### A comparison of minimum direct gap, minimum optical phonon frequency and maximum zone-centre phonon frequency without LO shift across crystals of space group Pmm2

For 10 crystals of space group Pmm2, we collect here the minimum direct gap, minimum optical phonon frequency and maximum zone-centre phonon frequency without LO shift as obtained from PBEsol calculations carried out in the unnamed plane-wave code.

| crystal | minimum direct gap (eV) | min. optical phonon at Γ (cm⁻¹) | max. phonon at Γ, no LO shift (cm⁻¹) |
|---|---|---|---|
| Ta2NbPO10 | 0.9 | -531 | 970 |
| Ta2NbVO10 | 1.6 | -524 | 894 |
| Sr2HfTiO6 | 2.8 | -140 | 777 |
| ZrTiPb2O6 | 2.3 | 16 | 714 |
| HfTi2Pb3O9 | 2.3 | 41 | 722 |
| Zn3CdSe4 | 0.9 | 45 | 223 |
| Ga2In2AsP3 | 0.6 | 55 | 347 |
| Al2GaInP4 | 1.5 | 73 | 431 |
| MgTi2PbO6 | 2.9 | 73 | 771 |
| ZrHf3O8 | 4.5 | 79 | 688 |

On the whole, the maximum zone-centre phonon frequency without LO shift is lower where the minimum optical phonon frequency is higher, although the trend is not strict. An example of an exception is provided by ZrHf3O8 and Zn3CdSe4. The minimum optical phonon frequency is higher for ZrHf3O8 (79 cm⁻¹) than for Zn3CdSe4 (45 cm⁻¹), but the maximum zone-centre phonon frequency without LO shift is higher for ZrHf3O8, at 688 cm⁻¹ against 223 cm⁻¹. A second exception concerns MgTi2PbO6 and ZrTiPb2O6. Although MgTi2PbO6 has the higher minimum optical phonon frequency (73 cm⁻¹ against 16 cm⁻¹), its maximum zone-centre phonon frequency without LO shift is higher than that of ZrTiPb2O6 (771 cm⁻¹ against 714 cm⁻¹). The highest minimum optical phonon frequency in the table belongs to ZrHf3O8 (79 cm⁻¹), and the lowest to Ta2NbPO10 (-531 cm⁻¹).

The table reports imaginary phonon frequencies as negative numbers. Wherever such a value appears, the structure is not stable in the form that was computed.